## Calculated minimum direct gap, shear modulus and density for crystals that contain aluminium

For this report, 12 crystals that contain aluminium were studied. Their minimum direct gap, shear modulus and density, as calculated with PBEsol in the unnamed code, are shown in the table.

| crystal | structure | minimum direct gap (eV) | shear modulus (GPa) | density (g/cm³) |
|---|---|---|---|---|
| AlGa2InSb4 | Pmm2 | 0.1 | 27.25 | 5.3 |
| Al2GaB2As5 | Imm2 | 0.3 | 55.45 | 4.6 |
| Al5Sb3P2 | R3m | 0.3 | 33.53 | 3.7 |
| AlGa4InAs6 | Cm | 0.5 | 38.94 | 5.1 |
| AlGa2In3N6 | Cm | 0.7 | 71.40 | 6.2 |
| Al3CuAs2Se2 | P-4m2 | 0.9 | 33.48 | 4.3 |
| GaAlP2 | P-4m2 | 1.5 | 48.98 | 3.2 |
| Sc2AlInN4 | Cm | 1.5 | 133.76 | 5.5 |
| Al4GaAs5 | I-4 | 1.6 | 40.15 | 4.0 |
| Al4GaN5 | R3m | 3.1 | 115.58 | 3.9 |
| TaAlO4 | I4_1/amd | 4.0 | 98.50 | 7.1 |
| Al2SiO5 | Cmcm | 5.6 | 122.34 | 3.6 |

The highest shear modulus is found for Sc2AlInN4 and the lowest for AlGa2InSb4, with values of 133.76 GPa and 27.25 GPa. There is a general tendency for the minimum direct gap and the shear modulus to rise together, so a larger minimum direct gap usually comes with a higher shear modulus. Al3CuAs2Se2 and Al2GaB2As5 go against this tendency. Al3CuAs2Se2 has the larger minimum direct gap of the two (0.9 eV against 0.3 eV), but its shear modulus (33.48 GPa) is lower than that of Al2GaB2As5 (55.45 GPa). If the table is split, the 3 crystals that contain nitrogen give a mean shear modulus of 106.91 GPa, and the remaining crystals give 55.40 GPa.